This page collects calculated electron affinity, band gap and ionisation energy for 9 films that contain oxygen. The calculations used BLYP as implemented in VASP. Structure relaxation was done earlier, with PBEsol.

```
crystal         crystal structure                   film  electron affinity (eV)  band gap (eV)  ionisation energy (eV)
ZrO2(010)                    Pnma                  8.0 Å                    2.54           4.57                     7.1
ZrGeO4(001)                I4_1/a                  5.3 Å                    3.60           3.66                     7.3
HfO2(100)                       –  7 Å, O at the surface                    1.95           3.65                     5.6
MgTiO3(0001)                  R-3                  9.2 Å                    2.18           3.62                     5.8
ZrHfO4(010)                    Pc                  5.0 Å                    3.63           3.45                     7.1
La2MgTiO6(010)             P2_1/c                 11.1 Å                    2.69           2.91                     5.6
BiAsO4(001)                I4_1/a                  8.7 Å                    4.39           2.72                     7.1
HfSiO4(010)                  Cmmm                 13.0 Å                    5.50           1.55                     7.1
InCu3O2(0001)                R-3m                 13.0 Å                    3.69           0.44                     4.1
```

Crystals with a larger electron affinity mostly have a smaller band gap. The tendency does not hold for ZrO2(010) and HfO2(100). With an electron affinity of 2.54 eV against 1.95 eV, ZrO2(010) still has a band gap of 4.57 eV, which is larger than the 3.65 eV of HfO2(100).